**Crystals that contain silicon: Debye temperature, bulk modulus and Young's modulus**

The table lists 16 crystals that contain silicon with their Debye temperature, bulk modulus and Young's modulus, calculated with r2SCAN in the unnamed plane-wave code.

```
crystal   structure  elastic Debye temperature (K)  bulk modulus (GPa)  Young's modulus (GPa)
ZrHfSiGe     P4/mmm                          322.9              119.01                    140
ZrNbSi         P3m1                          328.1              122.57                    113
Re2SiGe        P2_1                          349.4              245.33                    238
SiGe2Sn       P-4m2                          349.5               67.17                    114
NiSiGe       P4/mmm                          363.4              137.66                    116
Si3Sn          Fmm2                          391.6               71.52                    102
ZrHfSiB      P4/mmm                          405.5              137.34                    190
Nb3Si         Pm-3n                          419.8              188.53                    209
Si3Sn          P3m1                          438.7               76.57                    128
SiGe           P2_1                          464.4               74.37                    146
Ni3PtSi4         Pm                          481.7              183.23                    233
SiGeO4        F-43m                          535.2              140.12                    119
Mo2SiGe3       Amm2                          591.0              185.84                    376
ZrCo2Si2     I4/mmm                          607.3              199.63                    312
MoSiC2         P3m1                          609.4              229.77                    241
WMo2Si6        C222                          650.2              226.99                    400
```

Where the Young's modulus is higher, the Debye temperature is mostly higher too. Against the tendency, the Debye temperature of Re2SiGe is lower than that of SiGeO4 (349.4 K against 535.2 K), although Re2SiGe has the higher Young's modulus (238 GPa against 119 GPa). ZrHfSiGe and Si3Sn (Fmm2) likewise depart from the tendency. The Young's modulus of ZrHfSiGe is higher (140 GPa against 102 GPa), but its Debye temperature, at 322.9 K, is lower than the 391.6 K of Si3Sn (Fmm2). A mean Debye temperature of 616.9 K is found for the 3 crystals that contain molybdenum, against 419.8 K for the rest. The highest Debye temperature in the table is found for WMo2Si6 (650.2 K), the lowest for ZrHfSiGe (322.9 K).